# Calculated values: ionisation energy, surface energy and mean nearest-neighbour distance of films that contain arsenic

For 10 films that contain arsenic, the ionisation energy, surface energy and mean nearest-neighbour distance given below were calculated with PBE using GPAW.

\begin{tabular}{lrrrrr}
\hline
crystal & crystal structure & film & ionisation energy (eV) & surface energy (J/m²) & mean nearest-neighbour distance (Å) \\
\hline
CaV2As2(11-20) & P-3m1 & 3.9 Å & 4.1 & 1.148 & 2.465 \\
GaInSbAs(010) & Pmm2 & 11.0 Å & 4.4 & 0.410 & 2.635 \\
GaBAs2(11-20) & R3m & 14.9 Å & 4.5 & 0.342 & 2.177 \\
TlAs(110) & zinc blende & 9.0 Å & 4.7 & 0.291 & 2.719 \\
ZnSiAsP(11-20) & R3m & 7.8 Å & 5.0 & 0.447 & 2.321 \\
GaAs(11-20) & wurtzite & 12.2 Å & 5.0 & 0.489 & 2.474 \\
Al2GaIn2As5(010) & Cm & 6.3 Å & 5.1 & 0.596 & 2.511 \\
Ga3InAs4(010) & Cm & 8.3 Å & 5.1 & 0.423 & 2.494 \\
GaAlAs2(11-20) & R3m & 4.1 Å & 5.4 & 0.508 & 2.426 \\
Al2InAs3(11-20) & P3m1 & 4.2 Å & 5.5 & 0.471 & 2.460 \\
\hline
\end{tabular}

Of all entries, the highest ionisation energy belongs to Al2InAs3(11-20) (5.5 eV) and the lowest ionisation energy to CaV2As2(11-20) (4.1 eV). The ionisation energy does not follow the surface energy in any evident manner here. Of the entries, 3 contain aluminium. Their ionisation energy averages 5.3 eV, against 4.7 eV for the others.